Table of mean nearest-neighbour distance and density for crystals with the fcc structure

The table below lists the mean nearest-neighbour distance and density of 14 crystals with the fcc structure, calculated with rSCAN in GPAW.

| crystal | mean nearest-neighbour distance (Å) | density (g/cm³) |
|---|---|---|
| Ag | 2.903 | 10.35 |
| Ti | 2.898 | 4.62 |
| Au | 2.928 | 18.44 |
| W | 2.839 | 18.86 |
| Al | 2.829 | 2.80 |
| Ta | 2.975 | 16.13 |
| In | 3.333 | 7.28 |
| Cu | 2.531 | 9.20 |
| Ru | 2.675 | 12.40 |
| Pt | 2.790 | 21.08 |
| Nb | 2.973 | 8.30 |
| Co | 2.483 | 9.04 |
| Ir | 2.718 | 22.49 |
| Pd | 2.768 | 11.79 |

The largest mean nearest-neighbour distance belongs to In, and the smallest to Co. The density and the mean nearest-neighbour distance vary largely independently of each other across the table.